Crystals that contain cobalt compared by formation energy, volume per atom, density and net spin moment per atom

This table holds formation energy, volume per atom, density and net spin moment per atom for 7 crystals that contain cobalt. The values come from PBEsol calculations run in the unnamed code.

| crystal | structure | formation energy (eV/atom) | volume per atom (Å³) | density (g/cm³) | net moment per atom (μB) |
|---|---|---|---|---|---|
| Fe3Co10Ni | P3m1 | 0.0439 | 10.508 | 9.206 | 1.63 |
| Mn2GaCo4Si | R-3m | −0.3708 | 10.943 | 8.411 | 1.13 |
| TiMnCo4Si2 | P4/nmm | −0.5965 | 11.119 | 7.369 | 0.87 |
| Li2CoCl4 | Cmmm | −1.3156 | 18.108 | 2.812 | 0.43 |
| Cs4NaLiCo2F12 | R3m | −2.4470 | 16.180 | 4.656 | 0.40 |
| TiMnCo | Imma | −0.3333 | 11.986 | 7.469 | 0.22 |
| Zr3Co3SiGe2 | P-6 | −0.7725 | 14.786 | 7.784 | 0.07 |

There is a tendency for the volume per atom to be smaller in crystals whose net spin moment per atom is larger. Compare Li2CoCl4 with TiMnCo. With 0.43 μB, Li2CoCl4 has a larger net spin moment per atom than TiMnCo (0.22 μB), and still its volume per atom of 18.108 Å³ is larger than that of TiMnCo, which is 11.986 Å³. The largest net spin moment per atom in the table belongs to Fe3Co10Ni, at 1.63 μB. At the other end is Zr3Co3SiGe2, with 0.07 μB. Whether all of these crystals can be made is not something these calculations tell us, and some are known only on paper.